# Net spin moments per atom across a set of crystals with the Heusler structure

For 8 crystals with the Heusler structure, the net spin moments per atom were calculated with LDA (VWN) using FLEUR MaX-R8.1, and the results are collected in the following table. Structural relaxation had been carried out with PBEsol before the properties were calculated. The column for the mean atomic mass requires no calculation, as its values are determined by the chemical formula alone.

| crystal | net moment per atom (μB) | mean atomic mass (u) |
|---|---|---|
| TiCo2Sn | 0.45 | 71.11 |
| VCo2Sn | 0.64 | 71.88 |
| FeNi2Sb | 0.76 | 73.75 |
| NiAg2Ru | 0.56 | 93.88 |
| FeRu2Sn | 0.98 | 94.17 |
| MnPd2Sb | 1.05 | 97.38 |
| FeRu2Pb | 1.03 | 116.30 |
| NiPt2Ru | 0.40 | 137.48 |

The net spin moment per atom ranges from 0.40 μB for NiPt2Ru to 1.05 μB for MnPd2Sb. The mean atomic mass and the net spin moment per atom do not appear to be related in any consistent way for these crystals. Taking the 3 crystals that contain iron as one group, their mean net spin moment per atom comes to 0.92 μB, against 0.62 μB for all other crystals in the table.